## Calculation record: band gaps of crystals that contain selenium

Listed below are 13 crystals that contain selenium with their band gaps, calculated in VASP at the rSCAN level. The geometries had been relaxed with LDA before the present calculations. The mean atomic mass is taken from the formula, not calculated.

| crystal | structure | mean atomic mass (u) | band gap (eV) |
|---|---|---|---|
| SiSe2O6 | P2_1/c | 31.34 | 4.755 |
| BeCdTeSe | Pmm2 | 82.00 | 1.560 |
| CdPbSe2 | R3m | 119.39 | 1.143 |
| ZnCdTeSe | Pmm2 | 96.09 | 1.133 |
| ZnCu2SiSe4 | I-42m | 67.06 | 0.924 |
| Ge2SnTe2Se | P3m1 | 99.69 | 0.347 |
| CdHgTeSe | Pmm2 | 129.89 | 0.173 |
| Zn2SeS | P4/mmm | 60.45 | 0.000 |
| Hg5Te3Se2 | R-3m | 154.37 | 0.000 |
| Ga2SeO2 | I4/mmm | 50.08 | 0.000 |
| Cd5Te3Se2 | R-3m | 110.28 | 0.000 |
| MnCdTeSe | R-3m | 93.48 | 0.000 |
| CdSnTeSe | Pmm2 | 109.42 | 0.000 |

In this set, the band gap does not follow the mean atomic mass in any clear way.